### Computed minimum direct gap, lattice parameter a and minimum optical phonon frequency for crystals of the ReO3 type

The table lists the minimum direct gap, lattice parameter a and minimum optical phonon frequency of 6 crystals of the ReO3 type, calculated with PBEsol in Quantum ESPRESSO 7.5. Mean atomic mass is included as a quantity fixed by the formula, independent of the calculations.

```
crystal  minimum direct gap (eV)   a (Å)  min. optical phonon at Γ (cm⁻¹)  mean atomic mass (u)
BiCl3                      1.052  5.3711                              −27                  78.8
Cu3As                      0.679  4.5085                             −108                  66.4
YF3                        7.765  4.3314                               95                  36.5
InF3                       4.420  4.1277                              106                  43.0
ScF3                       6.792  4.0188                              130                  25.5
AlF3                       8.341  3.6137                              216                  21.0
```

As a rule, though not without exception, the crystals with a higher mean atomic mass also show a larger lattice parameter a. InF3 and YF3 run against this tendency. The mean atomic mass of InF3 is higher (43.0 u against 36.5 u), yet its lattice parameter a is smaller (4.1277 Å against 4.3314 Å). The lattice parameter a ranges from 3.6137 Å for AlF3 to 5.3711 Å for BiCl3. Where the table lists a phonon frequency below zero, the value should be read as imaginary. Such a frequency means the structure is unstable in this form.